Computed entropy at 298 K, linear thermal expansion coefficient at 300 K and Young's modulus for a set of crystals that contain beryllium

Table 1 gives calculated values of entropy at 298 K, linear thermal expansion coefficient at 300 K and Young's modulus for 17 crystals that contain beryllium. The calculations used PBEsol and were run in Quantum ESPRESSO.

| crystal | entropy at 298 K (J/(K·mol of atoms)) | linear thermal expansion at 300 K (×10⁻⁶/K) | Young's modulus (GPa) |
|---|---|---|---|
| Be2C (antifluorite) | 6.2 | 6.38 | 517 |
| BeO (wurtzite) | 7.1 | 4.34 | 375 |
| Be5Co (F-43m) | 12.8 | 10.78 | 324 |
| BeS (zinc blende) | 15.1 | 5.76 | 162 |
| Be4TeS3 (P-43m) | 18.2 | 6.80 | 141 |
| Be2TeS (P-4m2) | 21.1 | 6.88 | 125 |
| ZnBeS2 (P3m1) | 22.5 | 6.58 | 114 |
| Ti2BeRu (P4/mmm) | 23.5 | 7.36 | 227 |
| Be4Te3S (P-43m) | 23.7 | 7.35 | 112 |
| BePd (CsCl type) | 24.0 | 10.79 | 193 |
| LiBeSb (P4/nmm) | 28.0 | 22.67 | 59 |
| ZnBeSe2 (P-4m2) | 28.8 | 7.31 | 98 |
| Zn3BeSe4 (P-43m) | 32.5 | 7.34 | 86 |
| BeAu (CsCl type) | 34.6 | 16.09 | 147 |
| BeCdTeSe (Pmm2) | 35.1 | 7.44 | 63 |
| ZnBeCdTe3 (P3m1) | 38.9 | 6.21 | 57 |
| BeCd3Te4 (P-43m) | 42.2 | 6.54 | 47 |

In most cases, a higher Young's modulus goes with a lower entropy at 298 K. BePd runs against this tendency when compared with Be2TeS. Its Young's modulus is higher, with 193 GPa as opposed to 125 GPa. Its entropy at 298 K, however, is higher, with 24.0 J/(K·mol of atoms) as opposed to 21.1 J/(K·mol of atoms).